## Volume per atom and basal-plane product of resistivity and mean free path calculated for crystals of two elements

The table contains 13 crystals of two elements together with their volume per atom and basal-plane product of resistivity and mean free path, which were calculated with PBE in VASP 6.6.1. Unlike the other columns, the mean atomic mass did not come from the calculations, since it follows from the formula alone.

| crystal | structure | volume per atom (Å³) | basal-plane product of resistivity and mean free path (×10⁻¹⁶ Ω m²) | mean atomic mass (u) |
|---|---|---|---|---|
| Ti5Al | P-62m | 16.9 | 18.676 | 44.4 |
| Al3Ag | R-3m | 16.8 | 7.441 | 47.2 |
| LiZn5 | P-62m | 14.6 | 12.252 | 55.6 |
| ScCu2 | I4/mmm | 15.3 | 13.150 | 57.3 |
| Ti2Ag | I4/mmm | 17.3 | 16.810 | 67.9 |
| CoTc | P4/mmm | 12.3 | 4.417 | 78.0 |
| TiMo2 | I4/mmm | 15.8 | 6.219 | 79.9 |
| CoRu | P4/mmm | 12.2 | 3.981 | 80.0 |
| YAs | rock salt | 24.7 | 68.051 | 81.9 |
| CoPd | WC type | 13.4 | 6.723 | 82.7 |
| LiIr | WC type | 13.5 | 5.361 | 99.6 |
| IrRu4 | I4/mmm | 13.9 | 4.045 | 119.3 |
| Hf2Pd | I4/mmm | 19.5 | 12.384 | 154.5 |

When the crystals were compared, those with a larger basal-plane product of resistivity and mean free path mostly also had a larger volume per atom. Ti5Al and Hf2Pd went against this. With 18.676 ×10⁻¹⁶ Ω m², Ti5Al had a larger basal-plane product of resistivity and mean free path than Hf2Pd, which had 12.384 ×10⁻¹⁶ Ω m². Even so, the volume per atom of Ti5Al, 16.9 Å³, was smaller than that of Hf2Pd, 19.5 Å³. The basal-plane product of resistivity and mean free path ranged from 3.981 ×10⁻¹⁶ Ω m² for CoRu to 68.051 ×10⁻¹⁶ Ω m² for YAs.